# A table of formation energy, density and volume per atom for crystals of space group I-4

Each row of the table below is one of 13 crystals of space group I-4. The columns give the formation energy, density and volume per atom, which we calculated with PET-OMAD-S in UPET.

| crystal | formation energy (eV/atom) | density (g/cm³) | volume per atom (Å³) |
|---|---|---|---|
| Li3TlH8N4 | −0.43 | 2.89 | 10.381 |
| Li2CuPS4 | −0.75 | 2.70 | 18.219 |
| GaAg2BS4 | −0.41 | 4.83 | 18.258 |
| Na2CuPS4 | −0.70 | 2.73 | 20.417 |
| GaIn2BAs4 | −0.10 | 5.66 | 22.354 |
| Si4Ge5Sn | 0.03 | 4.40 | 22.436 |
| ZnAlGaSe4 | −0.70 | 4.82 | 23.536 |
| AlGaAg2Te4 | −0.25 | 5.69 | 30.020 |
| AgAuHgSiTe4 | −0.02 | 7.08 | 30.620 |
| AlGaIn2Sb4 | −0.09 | 5.35 | 31.548 |
| Cu2SnPbTe4 | −0.05 | 6.24 | 32.032 |
| AlInHgTe4 | −0.30 | 6.18 | 32.713 |
| Au2SnPbTe4 | 0.00 | 7.24 | 35.267 |

When we sorted the crystals by formation energy, the density mostly rose along with it: where the formation energy was higher, the density was usually higher too. The trend breaks for Si4Ge5Sn and AlInHgTe4. Although the formation energy of Si4Ge5Sn is higher (0.03 eV/atom, compared with −0.30 eV/atom for AlInHgTe4), the density of Si4Ge5Sn is lower (4.40 g/cm³, compared with 6.18 g/cm³).